For this exercise I calculated the density of states near the Fermi level and Fermi velocity of 6 crystals of three elements with PBE+D3, running GPAW 26.7.0, and collected the results in the table below. I took crystal structures that had already been relaxed with PBEsol. The formula alone fixes the mean atomic mass, so this column does not depend on the calculations.

| crystal | structure | DOS within 0.2 eV of the Fermi level (states/eV per atom) | mean atomic mass (u) | mean Fermi velocity (×10⁵ m/s) |
|---|---|---|---|---|
| TlAuP2 | R3m | 0.606 | 115.82 | 5.9 |
| Li2AuSn | F-43m | 0.239 | 82.39 | 11.1 |
| CdAuSn2 | P-3m1 | 0.372 | 136.70 | 8.4 |
| LiCuO2 | P3m1 | 1.055 | 25.62 | 1.3 |
| Ag2PSe | R-3m | 0.496 | 81.42 | 7.2 |
| MgIn2Sb | Cm | 0.319 | 93.93 | 8.1 |

- As a rule, where the density of states near the Fermi level is higher, the Fermi velocity is lower.
- Compare CdAuSn2 with MgIn2Sb: with density of states near the Fermi level values of 0.372 states/eV per atom and 0.319 states/eV per atom, the density of states near the Fermi level of CdAuSn2 is higher. Its Fermi velocity, however, is higher, at 8.4 ×10⁵ m/s against 8.1 ×10⁵ m/s.
- No crystal in the table has a density of states near the Fermi level above that of LiCuO2 (1.055 states/eV per atom) or below that of Li2AuSn (0.239 states/eV per atom).